Listed below are 15 crystals of space group C2/c together with their band gaps, as calculated in VASP 6.6.1 at the PBEsol level. Note for reference: the atomic positions and cells were relaxed with PBE before these calculations were run. We include the mean atomic mass for comparison, but it is derived from the formula rather than from the calculations.

| crystal | mean atomic mass (u) | band gap (eV) |
|---|---|---|
| Zr2PtSnS8 | 62.7 | 0.63 |
| NaLiC2 | 13.5 | 3.38 |
| Li2ZrO3 | 25.5 | 3.85 |
| Ta2NbC3 | 81.8 | 0.00 |
| Co2Ir | 103.4 | 0.00 |
| ScTaO4 | 48.3 | 3.69 |
| Ta2O5 | 63.1 | 3.01 |
| Zn3P2O8 | 29.7 | 3.33 |
| Si2Ge | 42.9 | 0.30 |
| Al2SiO5 | 20.3 | 5.34 |
| Na2LiAgO2 | 32.1 | 1.62 |
| InAuS3 | 81.6 | 0.48 |
| MgGeO3 | 29.0 | 2.29 |
| AuSbS3 | 83.0 | 0.00 |
| Li2WO3 | 41.0 | 0.00 |

There is a tendency, rather than a strict rule, for a larger band gap to accompany a lower mean atomic mass. One case running against this is ScTaO4, whose band gap (3.69 eV) exceeds that of MgGeO3 (2.29 eV) while its mean atomic mass (48.3 u) is higher than that of MgGeO3 (29.0 u). Another counter-example is given by Ta2O5 and Li2WO3. Although Ta2O5 has a larger band gap (3.01 eV, against 0.00 eV for Li2WO3), its mean atomic mass of 63.1 u is higher than the 41.0 u found for Li2WO3. If we separate out the 8 crystals that contain oxygen, their mean band gap comes to 2.89 eV, compared with 0.68 eV for the rest.